### Crystals of space group Amm2: effective hole mass and mean nearest-neighbour distance

Here we collect calculated effective hole mass and mean nearest-neighbour distance for 9 crystals of space group Amm2. The calculations used PBE and were run in VASP 6.6.1.

```
crystal       hole mass (mₑ)  mean nearest-neighbour distance (Å)
SnH5CI3N2              0.132                                 1.72
Cs2Sn2Br3Cl3           0.165                                 2.96
TiSnPb2O6              0.626                                 2.05
K6SbPTe8               1.079                                 2.96
RbLaZrHfO6             1.473                                 2.20
SrTi2PbO6              1.494                                 1.99
SrTi2SnO6              1.630                                 1.98
Na2CuAgO4              2.188                                 2.01
Cs4LiAgBi2             3.437                                 3.40
```

Looking at the effective hole mass column, the largest value is 3.437 mₑ for Cs4LiAgBi2 and the smallest is 0.132 mₑ for SnH5CI3N2. Knowing the effective hole mass of a crystal in this table tells you little about its mean nearest-neighbour distance. The mean effective hole mass is 0.638 mₑ for the 4 crystals that contain tin and 1.934 mₑ for all others.